Computed minimum direct gaps across crystals of space group C2/m that contain chlorine

Here are calculated values for 13 crystals of space group C2/m that contain chlorine, covering minimum direct gaps, obtained with LDA (VWN) using FLEUR. Before these calculations, all structures had been relaxed with PBE+D3(BJ). The mean atomic mass given in the table is derived from the formula alone.

```
crystal      minimum direct gap (eV)  mean atomic mass (u)
MgZnCl4                         4.22                    39
AlCl3                           4.96                    33
AuBiCl4                         0.94                    91
AgSbCl4                         1.51                    62
LiBiCl4                         2.85                    60
ZnCdCl4                         3.54                    53
CaCdCl4                         3.47                    49
CuBiCl4                         0.64                    69
Hg3Bi2S2Cl8                     2.82                    91
InAgCl4                         1.64                    61
Cd3Bi2S2Cl8                     2.65                    74
Mg2ZnCl6                        4.47                    36
MgCdCl4                         3.78                    46
```

AlCl3 has the largest minimum direct gap in the table at 4.96 eV, while CuBiCl4 has the smallest at 0.64 eV. As a rough rule in this table, the mean atomic mass is lower for crystals whose minimum direct gap is larger, although not every pair follows it. This does not hold for Hg3Bi2S2Cl8 and AgSbCl4: the minimum direct gap of Hg3Bi2S2Cl8 is larger (2.82 eV compared with 1.51 eV), but its mean atomic mass is higher, 91 u against 62 u.